Antimony-doped crystals that contain tin and their calculated change in volume per atom, distance to the site's neighbours and substitution energy

Calculated values of the change in volume per atom, distance to the site's neighbours and substitution energy are reported here for 14 antimony-doped crystals that contain tin. All calculations used PBE as implemented in the unnamed plane-wave code.

| crystal | crystal structure | defect | change in volume (%) | mean distance to neighbours (Å) | substitution energy (eV) |
|---|---|---|---|---|---|
| Si7Sn | R3 | Sb-doped, cell of 32 atoms | −0.002 | 2.64 | 0.27 |
| CdSnTe3 | R3m | Sb-doped, cell of 35 atoms | 0.096 | 3.12 | 0.21 |
| Sn4As3P | Pm-3m | Sb-doped, cell of 32 atoms | 0.136 | 2.88 | 0.18 |
| Si4GeSn3 | P2 | Sb-doped, cell of 32 atoms | 0.150 | 2.74 | 0.34 |
| Mg2Zn3SnSe3S3 | P31m | Sb-doped, cell of 36 atoms | 0.219 | 2.70 | 2.10 |
| TiSn3S8 | R-3m | Sb-doped, cell of 48 atoms | 0.229 | 2.61 | 0.53 |
| NaLiSn4As4 | P2/m | Sb-doped, cell of 30 atoms | 0.353 | 2.70 | −0.06 |
| SnS2 | Fd-3m | Sb-doped, cell of 24 atoms | 0.403 | 2.67 | 0.92 |
| Si3Ge5Sn2 | R3m | Sb-doped, cell of 30 atoms | 0.504 | 2.72 | 0.47 |
| GeSn | R-3m | Sb-doped, cell of 28 atoms | 0.518 | 2.81 | 0.03 |
| BeCdSn2P4 | I-4 | Sb-doped, cell of 32 atoms | 0.818 | 2.58 | 1.27 |
| Ge7Sn | Amm2 | Sb-doped, cell of 32 atoms | 0.873 | 2.68 | 0.33 |
| SiGeSnN4 | P2_1/m | Sb-doped, cell of 28 atoms | 1.152 | 2.07 | 1.92 |
| Zn2GeSnN4 | Pc | Sb-doped, cell of 32 atoms | 2.925 | 2.04 | 2.42 |

As a rule, though not without exception, the crystals with a larger distance to the site's neighbours show a lower substitution energy. Sb-doped Mg2Zn3SnSe3S3 and Sb-doped TiSn3S8 run against this tendency. The distance to the site's neighbours of Sb-doped Mg2Zn3SnSe3S3 is larger (2.70 Å against 2.61 Å), yet its substitution energy is higher (2.10 eV against 0.53 eV). Defect energies are stated for neutral defects, with atoms exchanged with the pure elements.